## Formation energy, minimum optical phonon frequency and elastic constant C12 of crystals that contain niobium

I run MACE-MPA-0 calculations in MACE for 10 crystals that contain niobium, and the table shows the resulting formation energy, minimum optical phonon frequency and elastic constant C12.

<table>
<tr><th>crystal</th><th>structure</th><th>formation energy (eV/atom)</th><th>min. optical phonon at Γ (cm⁻¹)</th><th>C12 (GPa)</th></tr>
<tr><td>MgNbC2</td><td>P4/mmm</td><td>0.113</td><td>-192.3</td><td>159</td></tr>
<tr><td>TiNbPC</td><td>P4/mmm</td><td>-0.554</td><td>-180.9</td><td>228</td></tr>
<tr><td>NbMoN2</td><td>P321</td><td>-0.590</td><td>-143.9</td><td>341</td></tr>
<tr><td>Nb5C2N3</td><td>R-3m</td><td>-0.799</td><td>-52.9</td><td>232</td></tr>
<tr><td>TaNb3CN3</td><td>R3m</td><td>-0.870</td><td>41.2</td><td>318</td></tr>
<tr><td>NbCo4Mo</td><td>F-43m</td><td>-0.061</td><td>43.0</td><td>167</td></tr>
<tr><td>Ti2NbO6</td><td>P-3m1</td><td>-2.781</td><td>43.9</td><td>147</td></tr>
<tr><td>Nb6ZnSn</td><td>Pm-3</td><td>-0.070</td><td>53.1</td><td>73</td></tr>
<tr><td>TiNb2Co7Mo3</td><td>R3m</td><td>-0.135</td><td>75.4</td><td>133</td></tr>
<tr><td>SrNbRu2Si2</td><td>P4mm</td><td>-0.361</td><td>79.8</td><td>80</td></tr>
</table>

I see a tendency for the minimum optical phonon frequency to be lower in crystals whose elastic constant C12 is higher. Against this tendency, TaNb3CN3 has a higher elastic constant C12 than MgNbC2 (318 GPa against 159 GPa) and yet a higher minimum optical phonon frequency (41.2 cm⁻¹ against -192.3 cm⁻¹). Compare TiNbPC and Nb5C2N3. Their elastic constant C12 is nearly equal, 228 GPa against 232 GPa, yet the minimum optical phonon frequency is -180.9 cm⁻¹ for the one and -52.9 cm⁻¹ for the other. Keep in mind that the table gives imaginary phonon frequencies as negative values. A structure with such a frequency is not stable in this form.